## Gap between filled and empty levels, maximum shift of a host atom and outward shift of the neighbours for a set of point defects in crystals that contain tungsten

The table below lists the gap between filled and empty levels, maximum shift of a host atom and outward shift of the neighbours of 6 point defects in crystals that contain tungsten, all calculated with r2SCAN+D3(BJ) in GPAW 26.7.0.

\begin{tabular}{lrrrrr}
\hline
crystal & crystal structure & defect & gap between filled and empty levels (eV) & max. shift of a host atom (Å) & mean outward shift of neighbours (Å) \\
\hline
WS2 & P6\_3/mmc & W vacancy, cell of 23 atoms & 0.0 & 0.094 & 0.0 \\
W3MoS8 & Pmm2 & W vacancy (site 2 of 3), cell of 23 atoms & 0.0 & 0.096 & 0.0 \\
WMoSe2S2 & P3m1 & Mo vacancy (next to 3 S and 3 Se), cell of 35 atoms & 0.0 & 0.177 & 0.0 \\
WMo3Se2S6 & Cm & S vacancy (site 2 of 6), cell of 23 atoms & 0.3 & 0.057 & 0.0 \\
W2SeS3 & P-3m1 & Se vacancy, cell of 35 atoms & 0.4 & 0.076 & -0.1 \\
W2Se3S & C2/m & Se-on-S antisite, cell of 24 atoms & 1.1 & 0.038 & 0.0 \\
\hline
\end{tabular}

Of the crystals in the table, the Mo vacancy in WMoSe2S2 has the largest maximum shift of a host atom, at 0.177 Å, and the Se-on-S antisite in W2Se3S has the smallest, at 0.038 Å. The maximum shift of a host atom and the gap between filled and empty levels tend to move in opposite directions in this table, although not without exception. Compared with the S vacancy in WMo3Se2S6, the Se vacancy in W2SeS3 has the larger maximum shift of a host atom (0.076 Å against 0.057 Å), yet its gap between filled and empty levels of 0.4 eV is larger than the 0.3 eV of the S vacancy in WMo3Se2S6. Among the crystals in the table, 3 contain molybdenum. Their mean maximum shift of a host atom is 0.110 Å, whereas the mean for the others is 0.069 Å.